Maximum atomic spin moment and distance to the site's neighbours for a set of point defects in crystals that contain magnesium

Calculated with PBEsol in the unnamed plane-wave code, the maximum atomic spin moment and distance to the site's neighbours of 10 point defects in crystals that contain magnesium are summarized in the following table.

| crystal | crystal structure | defect | max. spin moment of an atom (μB) | mean distance to neighbours (Å) |
|---|---|---|---|---|
| MgCu2SiS4 | Pmn2_1 | Sb-doped, cell of 32 atoms | 0.1 | 2.511 |
| Mg2HfSiO6 | R3 | Ga-doped, cell of 40 atoms | 0.1 | 2.019 |
| Mg3Ni20B6 | Fm-3m | Co-doped, cell of 29 atoms | 1.1 | 2.067 |
| Mg2VO4 | spinel | 12.5% Cl | 1.3 | 2.253 |
| MgZnO2 | P3m1 | 2.78% N | 0.4 | 1.977 |
| Mg2AlAgTe4 | I-42m | Sb-doped, cell of 40 atoms | 0.2 | 2.733 |
| MgZnSi2O6 | R3 | Sb-doped, cell of 40 atoms | 0.1 | 2.079 |
| MgScGaSnN4 | Pm | Si-doped, cell of 32 atoms | 0.2 | 2.505 |
| La2MgHfO6 | P2_1/c | 8.33% N | 0.6 | 2.315 |
| Ca3LiMgB3N6 | R-3m | C-doped, cell of 28 atoms | 0.2 | 1.425 |

In the present data, distance to the site's neighbours and maximum atomic spin moment vary largely independently of each other. Although their distances to the site's neighbours are almost equal, 2.067 Å for Co-doped Mg3Ni20B6 and 2.079 Å for Sb-doped MgZnSi2O6, the maximum atomic spin moments differ markedly: 1.1 μB against 0.1 μB. Of all entries, Sb-doped Mg2AlAgTe4 has the largest distance to the site's neighbours (2.733 Å) and C-doped Ca3LiMgB3N6 the smallest (1.425 Å).